For 17 crystals that contain silver, the table gives elastic constant C12, elastic constant C44 and density as calculated with MACE-MPA-0 in MACE.

```
crystal        structure  C12 (GPa)  C44 (GPa)  density (g/cm³)
Li3Ag2BrCl4          R3m      16.80       4.28             3.06
Ti3Ag2P6TeO24         R3      46.01      41.87             3.55
Al3Ag             P4/mmm      73.79      15.91             4.70
Ga2AgAsSe2         I-4m2      23.62      21.22             5.26
Al3CoAg             P3m1      78.36      64.07             5.32
AlNi2AgTe4         I-42m      51.40      22.30             5.80
LiAg           CsCl type      36.44      31.95             5.92
MgAg           CsCl type      51.25      41.58             5.93
TiZnAg2O4          P-3m1      67.88      17.73             6.37
Ag3IBr2            P-3m1      33.24       8.59             6.39
InAg5SbO6           P312      82.97      17.05             7.59
Ga2Fe3Co3Ag2        P4mm      86.35      43.50             8.53
CoCuAg              P3m1     113.26      34.81             9.22
Co7Ag2Sn3           P3m1     110.41      21.60             9.32
In2AgAu2           P-3m1      61.67      14.04            11.01
Ag2AuSn          Heusler      79.69      26.97            11.28
MnAgPtSn           F-43m     125.59      51.53            11.37
```

Of all entries, MnAgPtSn has the highest density (11.37 g/cm³) and Li3Ag2BrCl4 the lowest (3.06 g/cm³). In most cases, the crystals with the higher density also have the higher elastic constant C12. Ag3IBr2 and Al3Ag run against this: Ag3IBr2 has the higher density (6.39 g/cm³ against 4.70 g/cm³), yet its elastic constant C12 is lower (33.24 GPa against 73.79 GPa). For the 3 crystals that contain tin, the mean density is 10.66 g/cm³. For the rest it is 6.33 g/cm³.

The calculations do not settle whether these crystals can be made, and some of them have never existed outside paper.